# Data on minimum direct gap, effective electron mass and effective hole mass for crystals of three elements

The table lists minimum direct gap, effective electron mass and effective hole mass for 10 crystals of three elements, calculated with optB86b-vdW in VASP 6.6.1. Lattice parameters and atomic positions come from an earlier relaxation with r2SCAN. The mean atomic mass is not a calculated result. It follows from the chemical formula.

```
crystal  structure  minimum direct gap (eV)  electron mass (mₑ)  hole mass (mₑ)  mean atomic mass (u)
InAgS2       I-42d                      0.4                 0.1            0.20                 71.70
Mg5Te4S      I-4m2                      2.2                 0.2            0.47                 66.40
WSnO4        P2_13                      3.6                 4.2            4.70                 61.09
Na2TaO3       C2/m                      0.9                 2.0            1.62                 45.82
HfSiO4        R-3m                      1.7                 0.9            0.95                 45.10
LiNbS3         R3c                      1.1                 0.8            0.81                 39.21
Ga3AlN4         Pm                      2.5                 0.2            0.60                 36.52
Zr3SiO8       P2/m                      2.7                 0.7            2.14                 35.81
Si5SnC6       P3m1                      2.6                 0.4            0.62                 27.60
MgB2H8      P4_2nm                      5.4                 0.6            1.96                  4.91
```

Across the table, the effective hole mass ranges from 0.20 mₑ for InAgS2 to 4.70 mₑ for WSnO4. Crystals with a larger effective electron mass tend to have a larger effective hole mass. The tendency does not hold in every case. Compare Na2TaO3 and Zr3SiO8: the former has the larger effective electron mass (2.0 mₑ against 0.7 mₑ), but its effective hole mass is smaller (1.62 mₑ against 2.14 mₑ). The comparison of HfSiO4 with MgB2H8 is also not in line with the tendency: HfSiO4 has the larger effective electron mass of the two (0.9 mₑ for HfSiO4, 0.6 mₑ for MgB2H8), and nevertheless its effective hole mass is smaller (0.95 mₑ for HfSiO4, 1.96 mₑ for MgB2H8). Splitting the table into the 4 crystals that contain oxygen and the rest gives a mean effective hole mass of 2.35 mₑ for the first group and 0.78 mₑ for the second.